I calculated the electronic permittivity and band gap of 6 crystals of space group I4/mmm that contain fluorine with PBEsol, using the unnamed code, and put the results in the table below. I would expect the measured band gaps to be larger, since PBEsol usually underestimates them.

```
crystal    electronic relative permittivity  band gap (eV)
Cd3Br4F2                              3.386          1.744
Cd3Cl4F2                              2.908          2.400
Al2TlAgF8                             2.751          2.955
Sr2CaMgF8                             2.300          6.272
PaNa3F8                               2.270          4.452
K2Na3F5                               1.961          5.828
```

Cd3Br4F2 has the highest electronic permittivity in the table at 3.386, and K2Na3F5 has the lowest electronic permittivity at 1.961. Crystals with a larger band gap mostly have a lower electronic permittivity, though not in every case. I'd point to Sr2CaMgF8 and PaNa3F8 as one exception. The band gap is 6.272 eV for Sr2CaMgF8 and 4.452 eV for PaNa3F8, while the electronic permittivity is 2.300 for Sr2CaMgF8 and 2.270 for PaNa3F8, so the electronic permittivity of Sr2CaMgF8 is higher despite its larger band gap.